### Maximum atomic spin moment and work function of films with (100) faces: calculated values

For 6 films with (100) faces, the maximum atomic spin moment and work function given here were obtained from calculations with PBEsol, performed in Quantum ESPRESSO 7.5.

```
crystal            crystal structure                     film  max. spin moment of an atom (μB)  work function (eV)
Ti3Nb3Se2O10(100)                  –  10 Å, Se at the surface                             0.461                5.08
CoNi6(100)                      C2/m                    9.9 Å                             1.815                4.82
Co3RhRu2(100)                      –   9 Å, Rh at the surface                             1.597                4.81
Fe4Co(100)                         –  11 Å, Fe at the surface                             2.762                4.28
FeCo(100)                       Cmmm                    9.7 Å                             2.914                4.20
CaMn2Ge2(100)                 I4/mmm                    5.9 Å                             2.812                3.85
```

A larger maximum atomic spin moment is, for the most part, accompanied by a smaller work function. A counterexample is provided by CoNi6(100) and Co3RhRu2(100). With a maximum atomic spin moment of 1.815 μB, CoNi6(100) exceeds the 1.597 μB of Co3RhRu2(100) in this respect, yet its work function is larger: 4.82 eV, as opposed to 4.81 eV for Co3RhRu2(100). The largest work function in the table belongs to Ti3Nb3Se2O10(100), with 5.08 eV. The smallest work function is that of CaMn2Ge2(100), with 3.85 eV.